The distance to the site's neighbours, substitution energy and change in volume per atom of some iridium-doped crystals

The table lists the distance to the site's neighbours, substitution energy and change in volume per atom of 9 iridium-doped crystals. All values were calculated with PBEsol in VASP.

| crystal | crystal structure | defect | mean distance to neighbours (Å) | substitution energy (eV) | change in volume (%) |
|---|---|---|---|---|---|
| Co | fcc | Ir-doped, cell of 27 atoms | 2.499 | 0.3 | 1.868 |
| Pd | fcc | Ir-doped, cell of 27 atoms | 2.724 | 0.5 | -0.177 |
| FeSe2 | Pnnm | Ir-doped, cell of 24 atoms | 2.449 | 0.6 | 2.651 |
| Cs2PdI6 | Fm-3m | Ir-doped, cell of 36 atoms | 2.668 | 0.7 | 0.955 |
| Li4RhH4 | I4/m | Ir-doped, cell of 36 atoms | 1.698 | 0.1 | 0.400 |
| Cu2ZnSnSe4 | I-42m | Ir-doped, cell of 32 atoms | 2.381 | 2.1 | -2.061 |
| NiRuSi2 | P4/mmm | Ir-doped, cell of 32 atoms | 2.685 | 0.4 | 0.386 |
| FeAs2 | Pnnm | Ir-doped, cell of 24 atoms | 2.451 | -0.1 | 2.252 |
| PtN2 | Pa-3 | Ir-doped, cell of 24 atoms | 2.053 | 0.4 | 0.234 |

The distance to the site's neighbours is largest for Ir-doped Pd, at 2.724 Å. It is smallest for Ir-doped Li4RhH4, at 1.698 Å. Looking at the substitution energy and the distance to the site's neighbours together, we find no clear relation between them. We only look at neutral defects. Their energies refer to exchange of atoms with the pure elements.